## Crystals that contain niobium and their calculated Debye temperature, Poisson's ratio and Young's modulus

In this experiment the Debye temperature, Poisson's ratio and Young's modulus of 14 crystals that contain niobium were computed with PET-OMAD-S, and UPET 0.3.1 was used for all runs. The table collects the results.

```
crystal            elastic Debye temperature (K)  Poisson's ratio  Young's modulus (GPa)
Ti2NbCN2 (Imm2)                              775            0.241                  402.1
TaNb3V2C6 (C2/m)                             652            0.263                  394.6
Nb4C3N (Pm-3m)                               624            0.280                  357.9
Zr5Nb2N7 (C2/m)                              599            0.284                  326.6
TaNb3P4 (Pmm2)                               469            0.274                  247.7
TaNb2Al2W3 (C2)                              350            0.304                  230.5
NbPd2 (Immm)                                 365            0.322                  216.5
NbWSiGe (Pmm2)                               328            0.346                  161.5
NbVMo2 (F-43m)                               342            0.372                  160.6
TaNbSi (P3m1)                                307            0.353                  146.8
NbVFe2Sb2 (P-4m2)                            333            0.364                  146.1
Ca2Nb2O7 (C2/m)                              386            0.351                   81.4
Li2NbF6 (P-31m)                              434            0.273                   80.6
Ta10NbV (C2/m)                               172            0.426                   77.2
```

The highest Poisson's ratio in this set belongs to Ta10NbV (0.426) and the lowest to Ti2NbCN2 (0.241). As a rule, where the Poisson's ratio is higher, the Debye temperature is lower. The Poisson's ratio of Nb4C3N is higher than that of Li2NbF6, 0.280 compared with 0.273, and still its Debye temperature is higher: 624 K for Nb4C3N, 434 K for Li2NbF6. Averaged over the 3 crystals that contain carbon, the Poisson's ratio is 0.261, and over the remaining ones it is 0.334.